### Band gap and density of crystals of three elements

This section reports the band gap and density of 8 crystals of three elements. The values were computed at the PBE level using GPAW.

| crystal | structure | band gap (eV) | density (g/cm³) |
|---|---|---|---|
| Sn4SeS7 | R3m | 0.979 | 4.35 |
| Al3InCu2 | Fmm2 | 0.000 | 5.48 |
| HfSi3O8 | P3 | 4.964 | 2.83 |
| MnIrSb | half-Heusler | 0.000 | 10.76 |
| VWC | P3m1 | 0.000 | 11.57 |
| HfMo2N3 | P6_3/mmc | 0.000 | 10.70 |
| SrCa3S4 | Pm-3m | 2.434 | 2.84 |
| Cs4TlF5 | C2/m | 4.407 | 5.03 |

The table shows a tendency for the density to decrease as the band gap increases. The tendency does not hold for Cs4TlF5 and Sn4SeS7: Cs4TlF5 has the larger band gap, 4.407 eV against 0.979 eV, but a higher density, 5.03 g/cm³ against 4.35 g/cm³.